**Crystals of space group I-4 that contain nitrogen: mean nearest-neighbour distance and lattice parameter c**

The table lists mean nearest-neighbour distance and lattice parameter c for 6 crystals of space group I-4 that contain nitrogen, calculated with PBE in SIESTA 5.4.2.

```
crystal    mean nearest-neighbour distance (Å)  c (Å)
Ca2TiGeN4                               2.0439  7.762
MgGa2GeN4                               1.9530  9.244
Mg2SiGeN4                               1.8762  8.327
ZrHf5N8                                 2.0615  7.615
Zr5HfN8                                 2.0732  7.603
HfSi4GeN8                               1.7845  6.692
```

Mean nearest-neighbour distance and lattice parameter c show no clear relation in this table. Zr5HfN8 has the largest mean nearest-neighbour distance (2.0732 Å), HfSi4GeN8 the smallest mean nearest-neighbour distance (1.7845 Å).

The calculations leave open whether every crystal here can be made. Some exist only on paper.